**Results for point defects in crystals that contain carbon: change in volume per atom, maximum gap near the Fermi level and distance to the site's neighbours**

The table below lists the change in volume per atom, maximum gap near the Fermi level and distance to the site's neighbours of 6 point defects in crystals that contain carbon, all calculated with PBE in Quantum ESPRESSO 7.5.

| crystal | crystal structure | defect | change in volume (%) | max. gap near the Fermi level (eV) | mean distance to neighbours (Å) |
|---|---|---|---|---|---|
| Na2ScPCO7 | P2_1/m | As-doped, cell of 48 atoms | 1.8 | 3.983 | 1.724 |
| C | diamond | O-doped, cell of 54 atoms | 1.4 | 1.253 | 1.727 |
| GeSiC2 | R3m | Al-doped, cell of 28 atoms | 0.9 | 0.218 | 2.033 |
| SiC | Imm2 | 12.5% N, +2.25% biaxial strain in the (110) plane | −0.8 | 0.603 | 1.961 |
| Si4GeC5 | I-4m2 | Sb-doped, cell of 50 atoms | 1.1 | 1.367 | 2.086 |
| ZrSiC2 | P3m1 | 8.33% Nb | −0.6 | 0.808 | 2.057 |

The table showed a tendency for the change in volume per atom to be larger in crystals whose maximum gap near the Fermi level was larger. Against this tendency, the change in volume per atom of SiC with 12.5% N (−0.8 %) was smaller than that of Al-doped GeSiC2 (0.9 %), even though SiC with 12.5% N had the larger maximum gap near the Fermi level (0.603 eV against 0.218 eV).